# Calculated density of states near the Fermi level and formation energy of crystals of space group C222

The table lists the density of states near the Fermi level and formation energy of 16 crystals of space group C222, calculated with PBEsol in GPAW. Unlike the other columns, the mean atomic mass comes from the formula alone.

| crystal | DOS within 0.2 eV of the Fermi level (states/eV per atom) | mean atomic mass (u) | formation energy (eV/atom) |
|---|---|---|---|
| Be2CuH6 | 0.13 | 10 | 0.188 |
| CdNiGe8 | 0.39 | 75 | 0.091 |
| CdNiPb8 | 0.53 | 183 | 0.047 |
| AuSn8Sb | 0.47 | 127 | −0.021 |
| CoCuSn8 | 0.47 | 107 | −0.069 |
| In8CdPd | 0.44 | 114 | −0.083 |
| NiAgSn8 | 0.40 | 112 | −0.092 |
| In8CdPt | 0.44 | 123 | −0.098 |
| Ta3Si4As2 | 0.37 | 89 | −0.422 |
| Ta3Si4Ge2 | 0.37 | 89 | −0.481 |
| HfTa2Si4Ge2 | 0.21 | 89 | −0.523 |
| HfV2Si6 | 0.31 | 50 | −0.537 |
| Ta2MoSi6 | 0.31 | 70 | −0.559 |
| HfTa2Si6 | 0.21 | 79 | −0.594 |
| Nb2MoSi6 | 0.34 | 50 | −0.622 |
| HfNb2Si6 | 0.23 | 59 | −0.644 |

Density of states near the Fermi level and mean atomic mass tend to rise together: a higher density of states near the Fermi level mostly means a higher mean atomic mass. The tendency fails for Nb2MoSi6 compared with HfTa2Si4Ge2: density of states near the Fermi level 0.34 states/eV per atom against 0.21 states/eV per atom, yet mean atomic mass 50 u against 89 u, so its mean atomic mass is lower despite its higher density of states near the Fermi level. Of these crystals, CdNiPb8 has the highest density of states near the Fermi level, at 0.53 states/eV per atom, and Be2CuH6 the lowest density of states near the Fermi level, at 0.13 states/eV per atom. Mean density of states near the Fermi level: 0.24 states/eV per atom for the 4 crystals that contain hafnium, 0.39 states/eV per atom for the rest.